### A comparison of distance to the site's neighbours and change in volume per atom in point defects in crystals that contain oxygen

For each of 9 point defects in crystals that contain oxygen, the distance to the site's neighbours and change in volume per atom given in the table were obtained from MACE-MPA-0 calculations carried out with MACE 0.3.16.

```
crystal    crystal structure                                           defect  mean distance to neighbours (Å)  change in volume (%)
TiVAl2O6                 R-3                       Hf-doped, cell of 40 atoms                           2.0747                 1.787
BaZrO3                  R-3m  14.3% Bi, −2% biaxial strain in the (111) plane                           2.2074                 1.299
NiO                rock salt                       Sb-doped, cell of 32 atoms                           2.2388                 3.321
Si2GeSnO8               Cmm2                       Ga-doped, cell of 24 atoms                           1.9751                 2.745
La2Ti2O7              Cmc2_1                                          7.14% N                           1.8079                 0.009
HfTiCO                   R3m                       Sn-doped, cell of 28 atoms                           2.4463                 2.741
CdSO4                 Pmn2_1                        N-doped, cell of 24 atoms                           1.5478                −0.310
Ti2CdSnO6                 R3                        V-doped, cell of 40 atoms                           2.2126                −3.994
Si3GeO8                  P-4                       Sb-doped, cell of 24 atoms                           1.9646                 5.099
```

Of all entries, Sb-doped Si3GeO8 has the largest change in volume per atom and V-doped Ti2CdSnO6 the smallest change in volume per atom, at 5.099 % and −3.994 % respectively. No clear relation between change in volume per atom and distance to the site's neighbours is apparent in this table. Of the crystals in the table, 4 contain titanium. Their change in volume per atom averages 0.136 %, against 2.431 % for the others.